Results for films that contain niobium: surface energy, work function and density of states near the Fermi level

Below are 10 films that contain niobium with their surface energy, work function and density of states near the Fermi level, each calculated with PBEsol using VASP.

| crystal | crystal structure | film | surface energy (J/m²) | work function (eV) | DOS within 0.2 eV of the Fermi level (states/eV per atom) |
|---|---|---|---|---|---|
| Nb2CrCN2(001) | Immm | 13.8 Å | 2.03 | 3.5 | 0.5 |
| NbAlNi2(110) | Heusler | 6.3 Å | 2.20 | 4.4 | 1.0 |
| NbAlCo2(110) | P4/mmm | 5.9 Å | 2.49 | 4.4 | 0.8 |
| TiNbAl6(010) | C2/m | 9.5 Å | 2.10 | 4.4 | 0.6 |
| TaNbAl6(010) | C2/m | 5.7 Å | 2.20 | 4.4 | 0.7 |
| Nb2Te3(100) | C2/m | 12.4 Å | 0.16 | 4.6 | 0.5 |
| Nb2W(001) | Fmmm | 13.7 Å | 2.39 | 4.6 | 0.9 |
| NbW4(110) | I4/mmm | 4.5 Å | 3.30 | 4.6 | 1.1 |
| NbMo(010) | Cmmm | 18.2 Å | 2.71 | 4.6 | 0.7 |
| TiNbAl2Ru4(11-20) | R-3m | 6.4 Å | 2.73 | 4.7 | 0.7 |

The density of states near the Fermi level and the surface energy tend to move in the same direction here, so crystals with a higher density of states near the Fermi level generally have a higher surface energy. Compare NbAlNi2(110) and TiNbAl2Ru4(11-20). The density of states near the Fermi level is higher for NbAlNi2(110) (1.0 states/eV per atom against 0.7 states/eV per atom), but the surface energy of NbAlNi2(110) is lower (2.20 J/m² against 2.73 J/m²), contrary to the trend. Comparing Nb2W(001) with NbMo(010) gives a further exception. The density of states near the Fermi level is higher for Nb2W(001) (0.9 states/eV per atom against 0.7 states/eV per atom), but the surface energy of Nb2W(001) is lower (2.39 J/m² against 2.71 J/m²).